So far I have finished 8 point defects in crystals that contain platinum. The table shows their distance to the site's neighbours and change in volume per atom, all calculated with PET-MAD-S 1.6 in UPET 0.3.1.

```
crystal,crystal structure,defect,mean distance to neighbours (Å),change in volume (%)
PdPt2IrSi4,Pm,25% Ge,2.6303,2.39
Pd2PtIrSi4,Pm,12.5% Cd,2.7594,1.68
Pd2Pt,P-3m1,11.1% Pb,2.8158,1.67
Ti3Pt3Si2Ge,P-6,"Hf-doped, cell of 27 atoms",3.0016,1.01
CuAgPt,P3m1,11.1% Au,2.7946,0.64
Ga2Pt,I4/mmm,"12.5% Zn, −0.8% biaxial strain in the (001) plane",2.5832,-0.22
CaPt2,cubic Laves,"Hf-doped, cell of 24 atoms",3.1648,-1.46
La2Pt2O7,Fd-3m,"Sc-doped, cell of 44 atoms",2.3323,-2.32
```

- Among these results, Sc-doped La2Pt2O7 has the smallest change in volume per atom (-2.32 %) and PdPt2IrSi4 with 25% Ge the largest change in volume per atom (2.39 %).
- As far as these results go, there is no clear link between change in volume per atom and distance to the site's neighbours.
- For the 3 entries that contain palladium, I get a mean change in volume per atom of 1.91 %. The other crystals give a mean of -0.47 %.